Given: the band gaps of 10 crystals that contain oxygen, as calculated with PBEsol+U in SIESTA. The geometries come from an earlier relaxation with another method, PBE. The mean atomic mass follows directly from the formula and is not a calculated value.

\begin{tabular}{lrr}
\hline
crystal & mean atomic mass (u) & band gap (eV) \\
\hline
NaCaAsO4 (Pnma) & 28.9 & 3.570 \\
ZrHfTi2O8 (P2) & 41.1 & 3.042 \\
Li2TiWO6 (R3) & 34.2 & 2.945 \\
SrMgTi2O6 (I4mm) & 30.4 & 2.933 \\
Sr2TiSnO6 (I4/m) & 43.8 & 2.793 \\
BaTi2PbO6 (I4mm) & 53.6 & 2.474 \\
PbZrO3 (I4/m) & 69.3 & 2.310 \\
Ti2N2O (Cmc2\_1) & 27.9 & 2.120 \\
TiCd2GeO6 (R3) & 44.1 & 2.105 \\
TiGeO4 (I4\_1md) & 30.7 & 1.560 \\
\hline
\end{tabular}

In this table, mean atomic mass and band gap show no clear relation. The largest band gap belongs to NaCaAsO4, at 3.570 eV, and the smallest band gap to TiGeO4, at 1.560 eV. The mean atomic mass of SrMgTi2O6, 30.4 u, is close to that of TiGeO4, 30.7 u. The band gap is not: 2.933 eV for SrMgTi2O6, 1.560 eV for TiGeO4.